The band gaps listed here for 18 crystals with the zinc-blende structure are calculated values (LDA, Quantum ESPRESSO 7.5). Structures were relaxed beforehand with PBE. The mean atomic mass is given by the formula rather than calculated.

| crystal | band gap (eV) | mean atomic mass (u) |
|---|---|---|
| GaP | 1.355 | 50.35 |
| NiSi | 0.000 | 43.39 |
| GePb | 0.000 | 139.91 |
| BP | 1.204 | 20.89 |
| AlP | 1.500 | 28.98 |
| InN | 0.000 | 64.41 |
| GaSb | 0.000 | 95.74 |
| PtSi | 0.000 | 111.58 |
| SiC | 1.330 | 20.05 |
| InAs | 0.000 | 94.87 |
| InSb | 0.000 | 118.29 |
| HfC | 0.238 | 95.25 |
| ZnTe | 0.866 | 96.49 |
| BAs | 1.144 | 42.87 |
| TiAs | 0.000 | 61.39 |
| BN | 4.407 | 12.41 |
| SiGe | 0.518 | 50.36 |
| TiGe | 0.205 | 60.25 |

Moving down the group, as in BP 1.204 eV, AlP 1.500 eV, GaP 1.355 eV, the band gap does not follow a single direction. A larger band gap generally goes with a lower mean atomic mass here, though not in every case. The tendency fails for ZnTe compared with NiSi. Its band gap is larger (0.866 eV against 0.000 eV), but its mean atomic mass is higher (96.49 u against 43.39 u). The 3 crystals that contain boron have a mean band gap of 2.252 eV, the others one of 0.401 eV. Band gaps calculated with LDA are usually smaller than measured ones.